We now look at 13 crystals that contain sulfur. Their volume per atom and density, as given below, come from PET-OMAD-S calculations carried out in UPET 0.3.1. We should keep in mind that the mean atomic mass comes from the formula alone, not from the calculations. Whether every one of these crystals can be made is not something these calculations can answer. Some exist only as calculated structures.

| crystal | mean atomic mass (u) | volume per atom (Å³) | density (g/cm³) |
|---|---|---|---|
| Mg3ZnS4 (Cm) | 33.32 | 21.70 | 2.5 |
| ZnCu2SiS4 (I-4) | 43.60 | 17.55 | 4.1 |
| LiAgS (Cmcm) | 48.96 | 17.82 | 4.6 |
| Be3HgSe2S2 (R3m) | 56.21 | 17.78 | 5.2 |
| Ca2Ag3AuSi2S8 (P2) | 57.09 | 20.66 | 4.6 |
| ScSnSbS4 (I-4m2) | 59.10 | 22.86 | 4.3 |
| ZrS (P4/nmm) | 61.64 | 17.24 | 5.9 |
| GaAg2BSe2S2 (C2) | 64.79 | 19.74 | 5.4 |
| Cu2HgGeS4 (I-42m) | 66.07 | 19.43 | 5.6 |
| Zn3CdSe3S (R3m) | 72.19 | 22.89 | 5.2 |
| ZnBi2S4 (I-42d) | 87.37 | 25.35 | 5.7 |
| Ba2AuSbS4 (Pmmm) | 90.20 | 28.05 | 5.3 |
| Sn4Te2SeS (C2/m) | 105.13 | 27.84 | 6.3 |

Ba2AuSbS4 has the largest volume per atom of the table, 28.05 Å³. At the other end is ZrS, with 17.24 Å³. There is a general tendency for the volume per atom to be larger in crystals whose mean atomic mass is higher. Not every pair follows this. Although ZrS has a higher mean atomic mass than Mg3ZnS4 (61.64 u against 33.32 u), its volume per atom is smaller (17.24 Å³ against 21.70 Å³).